Listed below are the Debye temperature, minimum optical phonon frequency and elastic constant C33 of 12 crystals that contain sulfur. All values were obtained from PET-OMAD-S calculations in UPET 0.3.1.

| crystal | structure | elastic Debye temperature (K) | min. optical phonon at Γ (cm⁻¹) | C33 (GPa) |
|---|---|---|---|---|
| Ge4Se3S | P4/mmm | 287.39 | −110.92 | 167 |
| Ag6SbPS6 | R3 | 120.79 | 19.40 | 35 |
| Cd5HgSeS5 | P3m1 | 192.65 | 19.94 | 91 |
| Zn3Cd2TeS4 | R3m | 238.89 | 24.10 | 121 |
| CdBi2S4 | I-42d | 204.46 | 25.68 | 64 |
| Mg2Cd6Se5S3 | R3m | 286.82 | 29.67 | 112 |
| AlGaAg2S4 | I-4 | 256.30 | 34.51 | 82 |
| YTlS2 | R-3m | 244.58 | 48.36 | 89 |
| CuInS2 | I-42d | 262.25 | 65.13 | 90 |
| CuSiAsS | R3m | 366.60 | 66.01 | 163 |
| Be3CdSe3S | R3m | 346.06 | 81.38 | 132 |
| LiCSN | R3m | 288.03 | 103.36 | 73 |

A higher minimum optical phonon frequency is mostly accompanied by a higher Debye temperature in this table. Compared with Ge4Se3S, CdBi2S4 has a higher minimum optical phonon frequency (25.68 cm⁻¹ against −110.92 cm⁻¹) and nevertheless a lower Debye temperature (204.46 K against 287.39 K). The minimum optical phonon frequency is almost equal for CuInS2 and CuSiAsS, at 65.13 cm⁻¹ and 66.01 cm⁻¹. The Debye temperature, in contrast, is 262.25 K for CuInS2 and 366.60 K for CuSiAsS.

In this table, a negative frequency represents an imaginary frequency, which shows that the structure is not stable in this configuration.